Here the longitudinal speed of sound and lattice parameter a of 14 crystals of the CsCl type are shown. Each value was calculated in GPAW, with r2SCAN as the method.

```
crystal  longitudinal speed of sound (km/s)  a (Å)
AlNi                                  6.909   2.87
HfZn                                  4.151   3.28
LaZn                                  3.636   3.75
ZrZn                                  5.107   3.32
LiPb                                  2.591   3.55
CsBr                                  2.537   4.33
SnTe                                  2.750   3.87
ScRu                                  5.508   3.20
GaPd                                  4.434   3.08
LaAg                                  3.310   3.82
LuZn                                  3.779   3.46
AlRu                                  6.871   2.99
AlPd                                  5.659   3.06
FeCo                                  6.545   2.84
```

The highest longitudinal speed of sound in the table is found for AlNi (6.909 km/s), and the lowest longitudinal speed of sound for CsBr (2.537 km/s). As a rule, crystals with a higher longitudinal speed of sound are seen to have a smaller lattice parameter a, although there are exceptions. Not all crystals follow the trend, as LaAg and LiPb show. The longitudinal speed of sound is higher for LaAg (3.310 km/s versus 2.591 km/s), but the lattice parameter a of LaAg, 3.82 Å, is larger than that of LiPb, 3.55 Å. If only the 3 crystals that contain aluminium are considered, a mean longitudinal speed of sound of 6.480 km/s is obtained, compared with 4.032 km/s for the remaining crystals.